# Calculated maximum gap near the Fermi level and maximum atomic spin moment for point defects in crystals that contain titanium

For 7 point defects in crystals that contain titanium, maximum gap near the Fermi level and maximum atomic spin moment were calculated with PBE, using Quantum ESPRESSO. The table gives the results.

```
crystal    crystal structure                                     defect  max. gap near the Fermi level (eV)  max. spin moment of an atom (μB)
Ti3MnO8               P6_3mc  O vacancy (site 2 of 4), cell of 23 atoms                                 1.0                              3.04
BaTiO3                   R3m                                    8.33% N                                 1.6                              0.54
ZrHfTi2O8               Cmm2  O vacancy (site 4 of 4), cell of 23 atoms                                 2.2                              0.38
ZrTiPb2O6               Pmm2                                     25% Bi                                 2.4                              0.28
MgTi2O5                 Cmcm               Mg vacancy, cell of 47 atoms                                 2.7                              0.21
Hf3TiO8                P-43m                 Ta-doped, cell of 48 atoms                                 3.5                              0.23
K2TiF6                 P-3m1                 Ca-doped, cell of 27 atoms                                 4.7                              0.24
```

The maximum atomic spin moment ranges from 0.21 μB for the Mg vacancy in MgTi2O5 to 3.04 μB for the O vacancy in Ti3MnO8. Maximum atomic spin moment and maximum gap near the Fermi level tend to move in opposite directions. A larger maximum atomic spin moment usually comes with a smaller maximum gap near the Fermi level. Against the trend, Ca-doped K2TiF6 has a larger maximum atomic spin moment than the Mg vacancy in MgTi2O5, 0.24 μB against 0.21 μB, and a maximum gap near the Fermi level that is larger, 4.7 eV against 2.7 eV.